Table of work function and density of states near the Fermi level for films with (100) faces that contain molybdenum

The table below lists work function and density of states near the Fermi level for 8 films with (100) faces that contain molybdenum, calculated with LDA in VASP. Before the calculations, each structure was relaxed with PBE.

```
crystal,crystal structure,film,work function (eV),DOS within 0.2 eV of the Fermi level (states/eV per atom)
Mo3B2(100),P4/mbm,12.0 Å,4.7,0.6
W2Mo3(100),C2/m,6.5 Å,4.4,1.1
TiMoSi2(100),Pmn2_1,7.9 Å,4.6,0.8
MoSiGe(100),I4mm,8.2 Å,5.0,0.7
W3Mo2(100),C2/m,19.5 Å,4.6,0.7
RuMoN2(100),Pnnm,9.9 Å,5.2,0.7
TiMo(100),Cmmm,11.1 Å,3.9,1.4
W2Mo(100),C2/m,19.1 Å,4.3,0.8
```

The largest work function in the table belongs to RuMoN2(100) at 5.2 eV, the smallest to TiMo(100) at 3.9 eV. In most pairs of crystals, the one with the higher density of states near the Fermi level has the smaller work function. An exception: RuMoN2(100) has a density of states near the Fermi level of 0.7 states/eV per atom against 0.6 states/eV per atom for Mo3B2(100), so the higher value, but a work function of 5.2 eV against 4.7 eV, which is larger.